Crystals of space group P4/nmm that contain antimony: lattice parameter a and minimum optical phonon frequency

The lattice parameter a and minimum optical phonon frequency of 12 crystals of space group P4/nmm that contain antimony were calculated with GPAW at the PBEsol level and are collected in the table.

| crystal | a (Å) | min. optical phonon at Γ (cm⁻¹) |
|---|---|---|
| CaLiSb | 4.480 | 78.26 |
| NaMgSb | 4.601 | 77.58 |
| KMgSb | 4.774 | 76.00 |
| RbMgSb | 4.844 | 62.71 |
| SrCdSbF | 4.421 | 56.31 |
| CsMgSb | 4.894 | 52.28 |
| NaSnSb | 5.409 | 46.33 |
| BaCdSbF | 4.559 | 38.29 |
| RbCdSb | 4.843 | 37.68 |
| KCdSb | 4.771 | 34.47 |
| LiBeSb | 4.025 | 23.87 |
| CsCdSb | 4.880 | 23.20 |

Across these crystals, the lattice parameter a shows no clear trend with the minimum optical phonon frequency.